For 20 crystals of three elements, the density, mean nearest-neighbour distance and band gap were calculated with LDA in CP2K 2026.2, and the results are collected below. Only the mean atomic mass is not a calculated result. It is obtained from the formula.

```
crystal	mean atomic mass (u)	density (g/cm³)	mean nearest-neighbour distance (Å)	band gap (eV)
Al4SbP3 (P-43m)	40	3.059	2.40	0.50
Mg4Se3S (Pm-3m)	46	3.908	2.69	1.64
Si5Sn2C (Cmm2)	49	4.136	2.18	0.00
Si2GeC2 (R3m)	31	4.207	1.93	0.00
Al8CoNi3 (P4/mmm)	38	4.372	2.40	0.00
Mg2Zn3O5 (Cm)	32	4.645	1.96	1.46
Y2TeSe2 (I-4m2)	93	4.828	2.76	0.17
In3AsP2 (Cm)	80	5.171	2.54	0.22
Ti2CN (P4/mmm)	30	5.411	2.10	0.00
Ge5SnN8 (Pm)	42	5.624	1.83	2.15
AlIn3Se4 (I-42m)	86	5.737	2.63	0.00
Sc2Ge2Te5 (P3m1)	97	5.937	2.83	0.00
ZnCuO2 (P-4m2)	40	5.946	1.94	0.00
Zn5CdSb4 (P-42m)	93	6.235	2.68	0.00
V2Ge2Te5 (P-3m1)	98	6.657	2.78	0.00
ZrCoP (half-Heusler)	60	6.859	2.42	1.32
TlCuTe2 (I-42d)	131	7.178	2.62	0.00
Ni3Si2Ge (Pm)	51	7.367	2.29	0.00
AlBiO3 (P6_3/mmc)	57	7.497	1.95	1.15
Pb2SeS (P4/mmm)	131	8.448	2.95	0.00
```

Of the crystals in the table, Pb2SeS has the largest mean nearest-neighbour distance, at 2.95 Å, while Ge5SnN8 has the smallest, at 1.83 Å. On the whole, the mean nearest-neighbour distance is larger where the mean atomic mass is higher, although the rule is not strict. One exception is AlBiO3, which has a higher mean atomic mass than Al4SbP3 (57 u against 40 u) but a smaller mean nearest-neighbour distance (1.95 Å against 2.40 Å). Ge5SnN8 and Ti2CN likewise break the trend: Ge5SnN8 has the higher mean atomic mass (42 u against 30 u), yet its mean nearest-neighbour distance of 1.83 Å is smaller than the 2.10 Å found for Ti2CN.